**Band gap and width of the top valence band of crystals with the rock-salt structure**

The table lists the band gap and width of the top valence band of 21 crystals with the rock-salt structure, calculated with r2SCAN in the unnamed plane-wave code.

```
crystal  band gap (eV)  top valence band width (eV)
LiF              10.33                          1.0
LiCl              7.29                          1.1
NaF               7.28                          0.6
KF                6.91                          0.3
KCl               5.83                          0.5
MgO               5.68                          1.8
RbCl              5.55                          0.3
KBr               5.07                          0.5
KI                4.58                          0.6
NaI               4.45                          0.9
CaO               4.20                          1.2
SrO               3.80                          1.1
LiH               3.63                          5.5
MgSe              2.48                          2.5
AgBr              1.29                          2.2
PbTe              1.09                          2.8
PbS               0.69                          3.5
PbSe              0.67                          3.2
YN                0.58                          2.3
SnTe              0.13                          4.0
LaAs              0.08                          1.8
```

Splitting the table, the 4 crystals that contain potassium give a mean width of the top valence band of 0.5 eV, and the rest give 2.1 eV. The band gap and the width of the top valence band broadly run in opposite directions: crystals with a larger band gap generally have a smaller width of the top valence band. LiH and LaAs run against this: LiH has the larger band gap (3.63 eV against 0.08 eV), yet its width of the top valence band is larger, 5.5 eV against 1.8 eV.